In this section we look at 14 crystals of four elements, whose maximum zone-centre phonon frequency without LO shift, density and minimum optical phonon frequency were calculated with SevenNet-l3i5 in SevenNet 0.13.0 and are given in the table below.

| crystal | max. phonon at Γ, no LO shift (cm⁻¹) | density (g/cm³) | min. optical phonon at Γ (cm⁻¹) |
|---|---|---|---|
| YScTa2O8 (C2) | 791.7 | 7.199 | 99.6 |
| BaSrZr2O6 (I-42m) | 775.8 | 5.619 | −63.5 |
| LaScNb2O8 (C2) | 772.9 | 5.363 | 91.1 |
| NaScZr2O6 (Pmm2) | 760.3 | 3.970 | −84.8 |
| Ba2SrTi3O9 (Amm2) | 747.8 | 5.475 | −44.6 |
| Ba2SrTi3O9 (Cmmm) | 703.9 | 5.600 | −204.2 |
| HfTaSnC (P3m1) | 698.4 | 10.414 | −52.3 |
| Ba3Zr2HfO9 (P4/mmm) | 696.4 | 6.667 | 62.8 |
| ZrCdSeC (P3m1) | 657.6 | 5.136 | 69.3 |
| MgIn2GeO6 (R3) | 625.5 | 6.096 | 134.4 |
| ZrVW2Si4 (Pm) | 448.3 | 8.779 | 83.4 |
| MgBeSi2As4 (I-4) | 437.0 | 3.732 | 79.6 |
| YGaRu3Bi (P-6m2) | 233.5 | 9.661 | −48.4 |
| Cs4NbTlBr12 (R-3m) | 227.2 | 4.007 | 16.8 |

For these crystals, knowing the density tells us little about the minimum optical phonon frequency, since the two are not clearly related here. The density ranges from 3.732 g/cm³ for MgBeSi2As4 up to 10.414 g/cm³ for HfTaSnC.

In the table of phonon frequencies, a negative entry should be read as an imaginary frequency, and an imaginary frequency tells us that the structure is not stable in this form.